Listed below are the distance to the site's neighbours, change in volume per atom and maximum gap near the Fermi level of 9 aluminium-doped crystals, each of them calculated at the PBE level with VASP.

```
crystal	crystal structure	defect	mean distance to neighbours (Å)	change in volume (%)	max. gap near the Fermi level (eV)
Si2SnO6	C2	Al-doped, cell of 36 atoms	1.758	-0.138	3.17
Li4GeS3O	Cmc2_1	Al-doped, cell of 36 atoms	1.779	-0.712	1.87
MgZnO2	C2/m	Al-doped, cell of 36 atoms	1.994	0.721	2.28
BaSnO3	cubic perovskite	Al-doped, cell of 40 atoms	2.009	-1.783	0.79
SnC	wurtzite	Al-doped, −0.75% biaxial strain in the (0001) plane, cell of 36 atoms	2.066	-0.486	0.94
YScInN3	I4mm	Al-doped, cell of 30 atoms	2.306	-0.490	1.08
ZnS	wurtzite	Al-doped, cell of 36 atoms	2.309	1.508	2.03
Cd2HgSeS2	P3m1	Al-doped, cell of 24 atoms	2.409	-1.046	0.36
CdSiAs2	I-42d	Al-doped, cell of 32 atoms	2.536	-0.592	0.33
```

As a rough tendency, rather than a strict rule, the distance to the site's neighbours is smaller for those crystals whose maximum gap near the Fermi level is larger. An exception can be seen in Al-doped ZnS compared with Al-doped BaSnO3, since Al-doped ZnS has a larger maximum gap near the Fermi level (2.03 eV as opposed to 0.79 eV) but a larger distance to the site's neighbours (2.309 Å as opposed to 2.009 Å).

The largest distance to the site's neighbours in the table is found for Al-doped CdSiAs2, namely 2.536 Å, and the smallest for Al-doped Si2SnO6, namely 1.758 Å. Averaging the distance to the site's neighbours separately gives 1.885 Å for the 4 crystals that contain oxygen and 2.325 Å for the rest of the table.